Here we have 9 crystals that contain thorium. Their elastic constant C12, transverse speed of sound and shear modulus were computed with PET-OMat-S, using UPET 0.3.1.

```
crystal      structure  C12 (GPa)  transverse speed of sound (km/s)  shear modulus (GPa)
ThRu2      cubic Laves      161.1                              0.72                    7
ThOs2      cubic Laves      197.8                              1.04                   19
ThBi3       Cu3Au type       54.0                              1.14                   15
Th2Cu           I4/mcm       67.0                              1.25                   18
Th2Zn           I4/mcm       57.5                              1.53                   25
ThCu2           P6/mmm       89.7                              1.57                   25
ThNiPb           P-62m       72.8                              1.58                   30
ThPtSn    half-Heusler       73.3                              1.92                   42
ThRu3Si2        P6/mmm      107.9                              3.22                  103
```

Sorting the table by elastic constant C12 does not bring the transverse speed of sound into any clear order. At one end of the elastic constant C12 range we find ThOs2 with 197.8 GPa, and at the other end ThBi3 with 54.0 GPa.